Listed here are 7 crystals that contain selenium together with their densities of states near the Fermi level, as calculated in FLEUR at the PBEsol level. The geometries come from an earlier relaxation with r2SCAN. The mean atomic mass given for each crystal follows from its formula alone.

```
crystal                     DOS within 0.2 eV of the Fermi level (states/eV per atom)  mean atomic mass (u)
Ru3Pb2Se2 (R-3m)                                                                 1.04                125.08
Hg4TeSe2S (P4/mmm)                                                               0.55                140.00
PdSe (NiAs type)                                                                 0.47                 92.70
NaGaTeSe (P4mm)                                                                  0.37                 74.82
Sc2GeSe (R-3m)                                                                   0.22                 60.38
LaAlSe3 (cubic perovskite)                                                       0.21                 80.56
Cd3SeS2 (P-3m1)                                                                  0.18                 80.05
```

Where the density of states near the Fermi level is higher, the mean atomic mass is usually higher too, although the relation is not strict. NaGaTeSe and LaAlSe3 run against this trend. The density of states near the Fermi level of NaGaTeSe is higher (0.37 states/eV per atom versus 0.21 states/eV per atom), while its mean atomic mass is lower (74.82 u versus 80.56 u). In terms of density of states near the Fermi level, Ru3Pb2Se2 comes top with 1.04 states/eV per atom and Cd3SeS2 bottom with 0.18 states/eV per atom.